This table lists the band gaps of 18 crystals of four elements, calculated with GLLB-SC in GPAW. Prior to these calculations, all structures had been relaxed using PBEsol. The column of mean atomic mass is computed from composition, not from the calculations.

```
crystal       structure  band gap (eV)  mean atomic mass (u)
Na2Li2SeO           R3m          4.192                  25.8
YSc2AlN4             C2          1.720                  32.7
Al2GaInN4            Pm          3.011                  36.8
YSc2Ga3N6          P3m1          2.189                  39.3
Al3Ga2InP6           Pm          2.609                  43.4
Sr2TiSnO6        P4/mmm          4.052                  43.8
K2TaNbO6           Amm2          4.012                  44.8
Mg2Zn3CdS6         P31m          3.888                  45.8
SiGe2Sn3N8           Pm          2.357                  45.8
NaZnHBr2           Pmmm          2.916                  49.8
BaTi2PbO6            Pm          3.394                  53.6
Ca4SbBr2N         I-4m2          3.228                  57.0
Ba2HfTiO6         Fm-3m          4.776                  59.7
Al2Ga2SbAs3        Fmm2          1.172                  67.5
ScPb2SbO6         Fm-3m          4.904                  67.7
ZnCdSeS      I2_12_12_1          2.252                  72.2
Cd5TeSe2S2         Imm2          1.061                  91.2
Cs2Ge2I3Br3          Cm          0.924                 103.1
```

Within the present data, the band gap gives little indication of the mean atomic mass. The band gap ranges from 0.924 eV for Cs2Ge2I3Br3 to 4.904 eV for ScPb2SbO6. Of the crystals listed, 6 contain oxygen. Their mean band gap is 4.222 eV, against 2.277 eV for the remainder.

Calculations of this kind do not show whether all of these crystals can be made. Some of them exist only on paper.